All entries in the table below, the density, lattice parameter c, band gap and mean nearest-neighbour distance of 9 crystals with the wurtzite structure, are results of calculations with PW91 performed in SIESTA.

```
crystal  density (g/cm³)  c (Å)  band gap (eV)  mean nearest-neighbour distance (Å)
BeO                  3.0  4.390           7.48                               1.6539
SiC                  3.1  5.096           2.35                               1.9017
VN                   5.0  5.487           0.00                               1.8691
InN                  6.5  5.836           0.00                               2.2017
ZnS                  4.0  6.271           2.34                               2.3500
CuCl                 4.0  6.357           0.94                               2.3568
InP                  4.5  6.930           0.51                               2.5885
HgSe                 7.8  7.054           0.00                               2.6769
InSb                 5.3  7.724           0.00                               2.8795
```

Crystals with a larger band gap mostly show a lower density, even if a few do not follow this pattern. In this set, no crystal exceeds HgSe in density (7.8 g/cm³), and none falls below BeO (3.0 g/cm³).